What follows is a table of 7 aluminium-doped crystals. For each, the change in volume per atom, maximum gap near the Fermi level, distance to the site's neighbours and substitution energy come from calculations with PBEsol, carried out in the unnamed plane-wave code.

| crystal | crystal structure | defect | change in volume (%) | max. gap near the Fermi level (eV) | mean distance to neighbours (Å) | substitution energy (eV) |
|---|---|---|---|---|---|---|
| HfSiO4 | P2_1 | Al-doped, cell of 24 atoms | 5.634 | 4.6 | 1.7486 | 2.635 |
| Zn2GaCuS4 | I-42m | Al-doped, cell of 32 atoms | 1.411 | 1.2 | 2.2908 | 0.890 |
| SiGe4SnN8 | I-4 | Al-doped, cell of 28 atoms | 0.272 | 1.7 | 1.8731 | −1.256 |
| GaIn3P4 | Amm2 | Al-doped, cell of 32 atoms | 0.034 | 0.7 | 2.4129 | −0.399 |
| ZnSiN2 | I-42d | Al-doped, cell of 32 atoms | −0.068 | 3.0 | 1.9432 | 0.150 |
| MgZn4CdO6 | Cm | Al-doped, cell of 24 atoms | −0.222 | 0.7 | 1.8181 | −2.730 |
| BeSnAs2 | I-42d | Al-doped, cell of 32 atoms | −1.537 | 0.6 | 2.4683 | −0.225 |

No crystal here exceeds Al-doped BeSnAs2 in distance to the site's neighbours, which reaches 2.4683 Å, and none falls below Al-doped HfSiO4, at 1.7486 Å. As a rule of thumb, the distance to the site's neighbours runs against the maximum gap near the Fermi level here. A crystal whose maximum gap near the Fermi level is larger mostly has a distance to the site's neighbours that is smaller. Compare Al-doped ZnSiN2 and Al-doped MgZn4CdO6: the maximum gap near the Fermi level is larger for Al-doped ZnSiN2 (3.0 eV, against 0.7 eV), while the distance to the site's neighbours is larger (1.9432 Å, against 1.8181 Å). If we separate the 3 crystals that contain silicon from the rest, the mean distance to the site's neighbours comes to 1.8550 Å for that group and 2.2475 Å for the others. These defects carry no charge, and their energies are calculated for atoms exchanged with the pure elements.